Below are the calculated volume per atom and Debye temperature of 7 crystals of space group C2/c. All values come from PBEsol calculations in VASP.

```
crystal    volume per atom (Å³)  elastic Debye temperature (K)
NbAlO4                    9.389                         673.66
Sc2AlN3                  10.331                         929.04
NaLiNb2O6                13.081                         362.33
BiO2                     14.121                         298.28
NaSbO2                   15.105                         293.47
AlInS2                   23.232                         207.26
BaS2                     28.241                         203.89
```

The volume per atom and the Debye temperature tend to run in opposite directions: a larger volume per atom usually comes with a lower Debye temperature. Sc2AlN3 does not follow this tendency: its volume per atom is larger than that of NbAlO4 (10.331 Å³ compared with 9.389 Å³), yet its Debye temperature is higher (929.04 K compared with 673.66 K).